This section reports volume per atom and density of 8 crystals that contain tantalum, computed with RPBE in SIESTA. Unlike the other columns, the mean atomic mass is obtained from the formula and not computed.

\begin{tabular}{lrrrr}
\hline
crystal & structure & volume per atom (Å³) & density (g/cm³) & mean atomic mass (u) \\
\hline
TaMn2 & P6\_3/mmc & 13.405 & 12.0 & 96.9 \\
TaMo7 & C2/m & 16.331 & 10.8 & 106.6 \\
TiTaC & R3m & 13.897 & 9.6 & 80.3 \\
Ta3VN4O4 & Cm & 13.449 & 7.3 & 59.5 \\
TaVO4 & P2\_1/c & 11.473 & 7.1 & 49.3 \\
Ta3SbO10 & Pmm2 & 14.514 & 6.7 & 58.9 \\
KTaO3 & cubic perovskite & 13.300 & 6.7 & 53.6 \\
LiTaO3 & R-3 & 11.914 & 6.6 & 47.2 \\
\hline
\end{tabular}

In general, the volume per atom is larger where the mean atomic mass is higher. The relation is a tendency, not a rule. The tendency does not hold for TaMn2 compared with Ta3SbO10. With a higher mean atomic mass (96.9 u, against 58.9 u for Ta3SbO10), TaMn2 has a smaller volume per atom, 13.405 Å³ against 14.514 Å³.

TaMo7 has the largest volume per atom in this set (16.331 Å³). The smallest value is that of TaVO4 (11.473 Å³). Averaged over the 5 crystals that contain oxygen, the volume per atom is 12.930 Å³, against 14.544 Å³ for the remaining crystals.

Measured volumes are usually slightly smaller than those from RPBE. The calculated densities are therefore slightly low.